# Calculated effective electron mass and band gap of crystals that contain sulfur

We calculated the effective electron mass and band gap for 7 crystals that contain sulfur using PBE in GPAW, and the results are gathered in the table.

| crystal | electron mass (mₑ) | band gap (eV) |
|---|---|---|
| MgZn4CdSe2S4 (C222) | 0.152 | 1.6 |
| MgZn3S4 (Pmm2) | 0.192 | 2.3 |
| Cd2Pb8Te5S5 (Cm) | 0.266 | 0.8 |
| CaMgS2 (P4/mmm) | 0.334 | 2.1 |
| Tl9SbAs2S9 (P3m1) | 0.515 | 1.4 |
| BaPt2S3 (P4_12_12) | 0.990 | 0.9 |
| NaPS3 (C2/m) | 1.677 | 1.9 |

If you sort the entries by band gap, the effective electron mass does not follow any clear pattern. Of all entries, MgZn3S4 has the largest band gap (2.3 eV) and Cd2Pb8Te5S5 has the smallest band gap (0.8 eV).